**On the volume per atom, maximum zone-centre phonon frequency without LO shift, minimum optical phonon frequency and band gap of crystals that contain gallium**

The following table lists 15 crystals that contain gallium together with their volume per atom, maximum zone-centre phonon frequency without LO shift, minimum optical phonon frequency and band gap, values that were obtained from r2SCAN calculations carried out in the unnamed plane-wave code.

```
crystal      structure  volume per atom (Å³)  max. phonon at Γ, no LO shift (cm⁻¹)  min. optical phonon at Γ (cm⁻¹)  band gap (eV)
Al3Ga2InN6          Pm                11.513                                   770                              105           2.31
GaInAs2N4         P3m1                13.778                                   634                               77           0.00
Ga2InSbAs2        Imm2                26.523                                   257                               46           0.00
ScGaN2            Pmmn                10.408                                   653                              −70           1.88
AlGaInSb3         P3m1                31.109                                   318                               36           0.21
GaNi4Ge3         Im-3m                12.404                                   220                               31           0.00
YGaO3             R-3c                10.955                                   730                             −101           4.94
Ga5InP6           P3m1                21.134                                   390                               45           1.27
GaIn2N3          I-4m2                14.084                                   626                              105           0.32
ThGa2         I4_1/amd                22.178                                   264                               55           0.00
GaIn2N3           Imm2                14.073                                   630                              108           0.35
Ga2BiN3           P3m1                13.961                                   624                               27           0.00
Ga5As4P           Imm2                22.218                                   359                               69           1.20
AlGa2In3As6       P31m                25.586                                   337                               52           0.45
AlGaInN3            Cm                12.269                                   706                              140           1.68
```

Of all the crystals listed, AlGaInSb3 shows the largest volume per atom (31.109 Å³), while the smallest volume per atom belongs to ScGaN2 (10.408 Å³). In most cases, a crystal whose maximum zone-centre phonon frequency without LO shift is higher than that of another has the smaller volume per atom of the two, though some pairs depart from this pattern. The comparison between Ga5InP6 and GaNi4Ge3 does not fit this picture. The maximum zone-centre phonon frequency without LO shift of Ga5InP6 is 390 cm⁻¹, higher than the 220 cm⁻¹ of GaNi4Ge3, but the volume per atom of Ga5InP6 is larger, at 21.134 Å³ compared with 12.404 Å³. Averaging the volume per atom separately gives 12.869 Å³ for the 7 crystals that contain nitrogen and 21.513 Å³ for the rest of the table. In the table of phonon frequencies, a negative entry denotes an imaginary frequency, which shows that the structure is not stable in the form considered here.